The table lists the volume per atom and density of 15 crystals that contain tungsten, calculated with mBEEF in VASP 6.6.1.

| crystal | volume per atom (Å³) | density (g/cm³) |
|---|---|---|
| SrWS4 (I4_1/a) | 27.497 | 4.02 |
| Al10WMo (P312) | 14.970 | 5.08 |
| Al5W (P6_322) | 14.931 | 5.91 |
| HfWO4 (P-42_1m) | 11.751 | 10.04 |
| HfWO4 (I4_1md) | 11.737 | 10.05 |
| WSi2 (I4/mmm) | 13.146 | 10.11 |
| HfNbWC3 (P3m1) | 11.051 | 12.30 |
| WP (WC type) | 14.119 | 12.63 |
| ZrHf2WN4 (P3m1) | 11.084 | 12.89 |
| W3PN2 (P-62c) | 11.541 | 14.64 |
| WN (WC type) | 10.001 | 16.43 |
| PtRu2W (Amm2) | 14.146 | 17.05 |
| W3Mo (Fm-3m) | 15.418 | 17.43 |
| Ta3W2 (I4/mmm) | 16.413 | 18.42 |
| Au7W (Fm-3m) | 16.695 | 19.43 |

No clear link between the volume per atom and the density appears in these data. The relation is simple: density is mean atomic mass over volume per atom. Masses in u and volumes in Å³ give g/cm³ after multiplying by 1.6605. A mean volume per atom of 10.875 Å³ holds for the 3 crystals that contain nitrogen. The remaining ones average 15.156 Å³. The largest volume per atom in the table belongs to SrWS4, at 27.497 Å³, and the smallest to WN, at 10.001 Å³.